For 9 crystals of space group P-3m1 that contain nitrogen I calculated the volume per atom and density with PBE, using VASP, and the following table sets out the results. The column with the mean atomic mass needs no calculation, since the formula already fixes it.

| crystal | volume per atom (Å³) | density (g/cm³) | mean atomic mass (u) |
|---|---|---|---|
| ScB2N3 | 7.4 | 4.07 | 18.1 |
| ScAl2N3 | 9.5 | 4.12 | 23.5 |
| Zn2GeN3 | 10.0 | 6.79 | 40.9 |
| MgGe2N3 | 10.2 | 5.71 | 35.3 |
| ScGa2N3 | 12.7 | 4.95 | 37.7 |
| Al3Ga3N2 | 13.3 | 4.96 | 39.8 |
| Ta2SiN2 | 13.6 | 10.23 | 83.6 |
| Ca2CdN2 | 16.8 | 4.37 | 44.1 |
| LaAl3N2 | 19.8 | 3.46 | 41.3 |

I find the largest volume per atom for LaAl3N2, at 19.8 Å³, and the smallest for ScB2N3, at 7.4 Å³. Broadly, I see mean atomic mass and volume per atom rising and falling together here, in the sense that a higher mean atomic mass tends to come with a larger volume per atom. Not every pair fits. For Zn2GeN3 and ScGa2N3 the mean atomic mass is 40.9 u and 37.7 u, the volume per atom 10.0 Å³ and 12.7 Å³, so Zn2GeN3 has the smaller volume per atom in spite of its higher mean atomic mass. The volume per atom grows steadily along ScB2N3 7.4 Å³, ScAl2N3 9.5 Å³, ScGa2N3 12.7 Å³, as the changing element moves down its group. I would single out Zn2GeN3 and LaAl3N2: close in mean atomic mass (40.9 u, 41.3 u), clearly apart in volume per atom (10.0 Å³, 19.8 Å³). Splitting the table into the 3 crystals that contain scandium and the rest, I find mean values of volume per atom of 9.9 Å³ and 13.9 Å³.